# Computed ionisation energy, minimum direct gap and electron affinity of single layers

Using SIESTA and vdW-DF-cx, we determined the ionisation energy, minimum direct gap and electron affinity of 9 single layers. The table summarizes these results. The calculations were carried out on structures relaxed with PBE+D3(BJ).

| crystal | ionisation energy (eV) | minimum direct gap (eV) | electron affinity (eV) |
|---|---|---|---|
| PtO2 | 7.11 | 2.1 | 5.437 |
| SnS2 | 6.82 | 1.8 | 5.308 |
| ZrHfS4 | 6.31 | 1.0 | 5.284 |
| HfS2 | 6.29 | 2.0 | 5.146 |
| Sc2Te3 | 5.23 | 1.0 | 4.763 |
| Bi2Te2Se | 5.45 | 1.3 | 4.465 |
| Bi2Te3 | 5.40 | 1.4 | 4.256 |
| Sb2Te3 | 5.00 | 1.0 | 4.152 |
| LuYCl6 | 8.11 | 4.9 | 3.178 |

The 4 crystals that contain tellurium had a mean minimum direct gap of 1.2 eV, compared with 2.4 eV for the others. A higher ionisation energy was, as a rule, accompanied by a larger minimum direct gap. Against this tendency, the ionisation energy of ZrHfS4 (6.31 eV) exceeded that of Bi2Te3 (5.40 eV), while the minimum direct gap of ZrHfS4, at 1.0 eV, was smaller than that of Bi2Te3, at 1.4 eV.